**A comparison of volume per atom, effective hole mass and band gap for crystals that contain nitrogen**

In the following table I have gathered the volume per atom, effective hole mass and band gap of 8 crystals that contain nitrogen, which were obtained from optB88-vdW calculations carried out in CP2K.

```json
[
  {"crystal": "ScGaN2 (P3m1)", "volume per atom (Å³)": 13.2, "hole mass (mₑ)": 2.3, "band gap (eV)": 1.989},
  {"crystal": "GaAlN2 (P3m1)", "volume per atom (Å³)": 11.2, "hole mass (mₑ)": 0.6, "band gap (eV)": 2.661},
  {"crystal": "HfNF (Pmn2_1)", "volume per atom (Å³)": 13.5, "hole mass (mₑ)": 0.9, "band gap (eV)": 2.800},
  {"crystal": "CaCN2 (R-3m)", "volume per atom (Å³)": 14.6, "hole mass (mₑ)": 0.8, "band gap (eV)": 3.518},
  {"crystal": "ScN (P6_3/mmc)", "volume per atom (Å³)": 13.5, "hole mass (mₑ)": 0.3, "band gap (eV)": 0.477},
  {"crystal": "YScAlN3 (Imm2)", "volume per atom (Å³)": 11.7, "hole mass (mₑ)": 0.4, "band gap (eV)": 0.640},
  {"crystal": "Sc5In2N7 (C2/m)", "volume per atom (Å³)": 11.9, "hole mass (mₑ)": 0.5, "band gap (eV)": 0.734},
  {"crystal": "AlGa2B3As3N3 (P-62m)", "volume per atom (Å³)": 16.5, "hole mass (mₑ)": 0.2, "band gap (eV)": 0.730}
]
```

Crystals with a larger band gap tend to have a larger effective hole mass as well, although this is a general tendency and not a strict rule. Not all crystals fit this pattern, as the case of CaCN2 and ScGaN2 shows: the band gap of CaCN2 is larger (3.518 eV against 1.989 eV), while its effective hole mass is smaller (0.8 mₑ against 2.3 mₑ). At 2.3 mₑ, the effective hole mass of ScGaN2 is the largest in the table, whereas AlGa2B3As3N3 has the smallest effective hole mass, with 0.2 mₑ.